Results for point defects in crystals that contain nitrogen: defect formation energy and density of states near the Fermi level

This table covers 15 point defects in crystals that contain nitrogen. Their defect formation energy and density of states near the Fermi level come from PBE calculations run in Quantum ESPRESSO.

| crystal | crystal structure | defect | defect formation energy (eV) | DOS within 0.4 eV of the Fermi level (states/eV per atom) |
|---|---|---|---|---|
| ZrHf2CN2 | I4/mmm | Zr vacancy, cell of 29 atoms | 5.387 | 0.25 |
| Hf3CN2 | P-3m1 | Hf vacancy (next to 3 C and 3 N), +0.8% biaxial strain in the (0001) plane, cell of 23 atoms | 4.306 | 0.16 |
| TaNbN2 | Pmma | N interstitial, cell of 33 atoms | 4.188 | 0.24 |
| TiNb3N4 | P-6m2 | Nb vacancy (site 2 of 2), cell of 31 atoms | 3.424 | 0.38 |
| ZrHfTiN3 | I4mm | N vacancy (next to 4 Hf, 1 Ti and 1 Zr), cell of 29 atoms | 3.274 | 0.39 |
| Zr2AlN | P6_3/mmc | Al vacancy, cell of 31 atoms | 2.977 | 0.48 |
| Nb2VCN2 | I4/mmm | N vacancy, cell of 29 atoms | 1.527 | 0.55 |
| Hf4TiCN4 | R3m | C-on-N antisite (site 3 of 4), cell of 30 atoms | 1.112 | 0.28 |
| TaMo3N4 | P-3m1 | Mo-on-Ta antisite, cell of 32 atoms | 0.812 | 0.41 |
| HfTi2N3 | I4/mmm | Hf-on-Ti antisite, cell of 30 atoms | 0.088 | 0.38 |
| ZrHf2C2N | P3m1 | Zr-on-Hf antisite (next to 3 C and 3 N), +2.4% biaxial strain in the (0001) plane, cell of 24 atoms | 0.065 | 0.18 |
| Hf3TiN4 | Pm-3m | Hf-on-Ti antisite, cell of 32 atoms | -0.067 | 0.34 |
| AlGa5P2N4 | P3m1 | Al-on-Ga antisite (site 4 of 5), cell of 36 atoms | -1.631 | 0.07 |
| Hf4C3N | Pm-3m | N-on-C antisite, cell of 32 atoms | -1.687 | 0.19 |
| Zr3CN | R3c | O interstitial, cell of 31 atoms | -5.106 | 0.51 |

No clear link between the density of states near the Fermi level and the defect formation energy appears in these data. The highest defect formation energy in the table belongs to the Zr vacancy in ZrHf2CN2, at 5.387 eV, and the lowest to the O interstitial in Zr3CN, at -5.106 eV. The energies describe neutral defects, with atoms exchanged with the pure elements.